What this table holds is the work function and surface energy of 11 films with (100) faces that contain nitrogen. None of it is measured: every value comes from PBEsol calculations run in VASP.

| crystal | crystal structure | film | work function (eV) | surface energy (J/m²) |
|---|---|---|---|---|
| ZrTi2N3(100) | C2/m | 13.0 Å | 2.53 | 1.257 |
| Ti5VN6(100) | C2/m | 12.6 Å | 3.06 | 1.302 |
| Nb3MoCN2(100) | I4mm | 8.7 Å | 3.52 | 1.663 |
| AlIn2BN4(100) | I-4 | 4.6 Å | 4.23 | 1.703 |
| Nb4N3(100) | I4/mmm | 8.7 Å | 3.20 | 1.867 |
| Sc3AlIn2N6(100) | C2/m | 4.8 Å | 3.71 | 2.185 |
| Ti2V2CN(100) | C2/m | 3.4 Å | 3.55 | 2.698 |
| TaMoN2(100) | Imm2 | 5.8 Å | 3.86 | 2.776 |
| Y2Sc3N5(100) | C2/m | 4.7 Å | 3.21 | 3.084 |
| VWN2(100) | Imm2 | 4.2 Å | 4.17 | 3.164 |
| TaNbN2(100) | Imm2 | 10.1 Å | 4.82 | 3.591 |

TaNbN2(100) comes out with the largest work function in the table, 4.82 eV, while ZrTi2N3(100) has the smallest, 2.53 eV. Looking across the table, a larger work function tends to come with a higher surface energy. Compare AlIn2BN4(100) with Y2Sc3N5(100). The work function is larger for AlIn2BN4(100) (4.23 eV against 3.21 eV), but the surface energy of AlIn2BN4(100) is lower (1.703 J/m² against 3.084 J/m²). If you split the table, the 3 crystals that contain titanium come to a mean work function of 3.05 eV, and the rest to 3.84 eV.